## Band gaps for a set of crystals of two elements

The band gaps listed here for 8 crystals of two elements are calculated values (MS2, VASP). Before the property calculations, each structure was relaxed with PBE+D3(BJ). Mean atomic masses come from the chemical formulas, not from the calculations.

| crystal | mean atomic mass (u) | band gap (eV) |
|---|---|---|
| TeSe5 (P1) | 87 | 0.52 |
| ZrSe2 (Pa-3) | 83 | 0.00 |
| MoSe2 (P6_3/mmc) | 85 | 0.83 |
| TiSe2 (CdI2 type) | 69 | 0.00 |
| RuSe2 (Pa-3) | 86 | 0.51 |
| InSe (R3m) | 97 | 0.64 |
| HfSe2 (CdI2 type) | 112 | 0.39 |
| WS2 (P6_3/mmc) | 83 | 1.00 |

No consistent trend links band gap and mean atomic mass in these data.